# Properties of crystals that contain indium: volume per atom and density

Calculations with revPBE, performed in SIESTA 5.4.2, provide the volume per atom and density of the 6 crystals that contain indium shown below. Unlike the other columns, the mean atomic mass is derived from the formula rather than from the calculations.

```json
[
  {"crystal": "In4TeSe2S", "structure": "Cm", "volume per atom (Å³)": 31.34, "mean atomic mass (u)": 97.1, "density (g/cm³)": 5.15},
  {"crystal": "GaIn2SbAs2", "structure": "Imm2", "volume per atom (Å³)": 30.91, "mean atomic mass (u)": 95.2, "density (g/cm³)": 5.11},
  {"crystal": "BaIn4Si3", "structure": "P4/mmm", "volume per atom (Å³)": 27.22, "mean atomic mass (u)": 85.1, "density (g/cm³)": 5.19},
  {"crystal": "CuInS2", "structure": "I-42d", "volume per atom (Å³)": 22.90, "mean atomic mass (u)": 60.6, "density (g/cm³)": 4.40},
  {"crystal": "AlIn4P2N3", "structure": "R3m", "volume per atom (Å³)": 19.24, "mean atomic mass (u)": 59.0, "density (g/cm³)": 5.10},
  {"crystal": "InPN2O", "structure": "Cm", "volume per atom (Å³)": 14.04, "mean atomic mass (u)": 38.0, "density (g/cm³)": 4.49}
]
```

The ranking by volume per atom coincides with the ranking by mean atomic mass for every crystal in the table.